Calculated band gap, electron affinity and ionisation energy of films with (110) faces that contain phosphorus

The table below lists the band gap, electron affinity and ionisation energy of 6 films with (110) faces that contain phosphorus, which I calculated with PBE in PySCF. The structures used here are those obtained from an earlier relaxation with PBEsol.

\begin{tabular}{lrrrr}
\hline
crystal & film & band gap (eV) & electron affinity (eV) & ionisation energy (eV) \\
\hline
InP(110) & 8 Å, P at the surface & 1.34 & 3.895 & 5.23 \\
AlP(110) & 12 Å, P at the surface & 1.27 & 4.671 & 5.94 \\
In2AsP(110) & 8 Å, As at the surface & 1.17 & 3.628 & 4.80 \\
BP(110) & 10 Å, P at the surface & 0.53 & 5.069 & 5.60 \\
In2PN(110) & 8 Å, N at the surface & 0.21 & 4.612 & 4.83 \\
In2BiP(110) & 8 Å, Bi at the surface & 0.17 & 3.339 & 3.51 \\
\hline
\end{tabular}

I obtain the highest ionisation energy for AlP(110), with 5.94 eV, and the lowest for In2BiP(110), with 3.51 eV. There is a general tendency for the ionisation energy to be higher when the electron affinity is larger. For BP(110) and AlP(110), the trend is reversed: BP(110) has the larger electron affinity of the two (5.069 eV and 4.671 eV), but the ionisation energy of BP(110) (5.60 eV) is lower than that of AlP(110) (5.94 eV).